**Crystals of three elements and their calculated effective electron mass and band gap**

For 9 crystals of three elements, the effective electron mass and band gap given in the table were obtained from PBE calculations performed with VASP. The mean atomic mass is not a calculated result but follows directly from the chemical formula.

| crystal | mean atomic mass (u) | electron mass (mₑ) | band gap (eV) |
|---|---|---|---|
| CsAu2I3 (Cmcm) | 151.3 | 0.306 | 1.47 |
| ZnGeP2 (Pna2_1) | 50.0 | 0.359 | 0.97 |
| GaSbTe3 (Cc) | 114.9 | 0.583 | 0.65 |
| SiAs2O5 (Cmc2_1) | 32.2 | 0.635 | 3.07 |
| NaCuO (I4/mmm) | 34.2 | 0.640 | 1.23 |
| Rb2Pd3S4 (Fddd) | 68.7 | 1.082 | 1.25 |
| MoS3O12 (R-3) | 24.0 | 1.249 | 1.16 |
| TiSiO4 (P-3m1) | 23.3 | 1.265 | 3.23 |
| Mg4MnO5 (R-3m) | 23.2 | 1.650 | 0.91 |

Of all entries, Mg4MnO5 shows the largest effective electron mass, 1.650 mₑ, and CsAu2I3 the smallest, 0.306 mₑ. Across the table, the effective electron mass generally runs opposite to the mean atomic mass: where the mean atomic mass is higher, the effective electron mass is usually smaller. For Rb2Pd3S4 and SiAs2O5 the tendency does not hold. With 68.7 u, the mean atomic mass of Rb2Pd3S4 is higher than the 32.2 u of SiAs2O5, yet its effective electron mass, 1.082 mₑ, is larger than 0.635 mₑ. The 5 crystals that contain oxygen have a mean effective electron mass of 1.088 mₑ, while the remaining ones average 0.583 mₑ. Band gaps calculated with PBE are usually smaller than measured ones.